## The density and elastic constant C44 of crystals of two elements

For 13 crystals of two elements, we collect here the density and elastic constant C44 as calculated with MACE-MPA-0+D3(BJ) using MACE 0.3.16.

| crystal | structure | density (g/cm³) | C44 (GPa) |
|---|---|---|---|
| AgCl | wurtzite | 4.449 | 0.36 |
| SeI2 | rutile | 4.534 | 0.69 |
| CdI2 | P4_2/nmc | 5.125 | 9.41 |
| ZrSe2 | CdI2 type | 5.613 | 10.46 |
| TiO2 | P3_121 | 2.369 | 12.78 |
| SnS2 | P4_2/nmc | 4.025 | 13.47 |
| AlSe | R3m | 3.586 | 13.50 |
| CdTe | P3_221 | 6.501 | 18.57 |
| ZnSe | wurtzite | 5.229 | 22.85 |
| B2S3 | P3_121 | 2.194 | 25.95 |
| SiO2 | R32 | 2.066 | 41.77 |
| GeC | zinc blende | 5.798 | 146.06 |
| BN | wurtzite | 3.571 | 267.63 |

Knowing the density of a crystal here tells us little about its elastic constant C44. Compare AlSe (density 3.586 g/cm³, elastic constant C44 13.50 GPa) with BN (density 3.571 g/cm³, elastic constant C44 267.63 GPa): nearly equal in density, yet clearly apart in elastic constant C44.